# Band gaps of crystals that contain magnesium

For this table we took 11 crystals that contain magnesium and ran LDA calculations in GPAW 26.7.0 to get their band gaps. The geometries came from an earlier relaxation with PBEsol. The mean atomic mass in the table was not a calculated result. It followed directly from the formula.

```
crystal             mean atomic mass (u)  band gap (eV)
MgO (rock salt)                    20.15            4.7
Mg2TiSiO6 (R3)                     22.06            3.4
MgS (P6_3mc)                       28.18            3.2
MgGa2O4 (Imma)                     32.54            2.6
MgZn2CdS4 (Cm)                     49.46            1.8
MgCdS2 (P3m1)                      50.21            1.8
Mg2ZnS3 (P-3m1)                    35.03            1.4
Mg5Zn3Cd2Te10 (Pm)                 90.92            1.2
Mg2Zn2Te3S (Pm)                    74.28            0.4
MgHgTeSe (Pmm2)                   107.87            0.4
MgCd5Te3Se3 (P3m1)                100.51            0.2
```

Crystals whose band gap was larger usually had a mean atomic mass that was lower, with some exceptions. MgCdS2 and Mg2ZnS3 were among the cases that broke the trend. With 1.8 eV, MgCdS2 had a band gap that was larger than the 1.4 eV of Mg2ZnS3, and still its mean atomic mass of 50.21 u was higher than the 35.03 u of Mg2ZnS3. Looking down the band gap column, MgO came out on top with 4.7 eV, while MgCd5Te3Se3 was at the other end with 0.2 eV. Among the 3 crystals that contain oxygen, the average band gap was 3.6 eV, against 1.3 eV among all the others.

Band gaps from LDA tend to be smaller than the measured ones.